Calculated with r2SCAN+rVV10 in the unnamed code: lattice parameter a and density of 9 crystals of the NiAs type.

| crystal | a (Å) | density (g/cm³) |
|---|---|---|
| InS | 3.812 | 5.517 |
| TiGe | 3.590 | 5.636 |
| CoS | 3.289 | 6.189 |
| TiSe | 3.409 | 6.208 |
| ZrC | 3.363 | 6.608 |
| LaI | 3.947 | 6.731 |
| NbN | 2.965 | 8.376 |
| MoN | 2.840 | 9.219 |
| TaC | 3.124 | 13.763 |

Sorting by density brings out an inverse trend. A higher density generally means a smaller lattice parameter a. The tendency does not always hold. For LaI, the density is higher than for CoS (6.731 g/cm³ against 6.189 g/cm³), and still its lattice parameter a is larger (3.947 Å against 3.289 Å).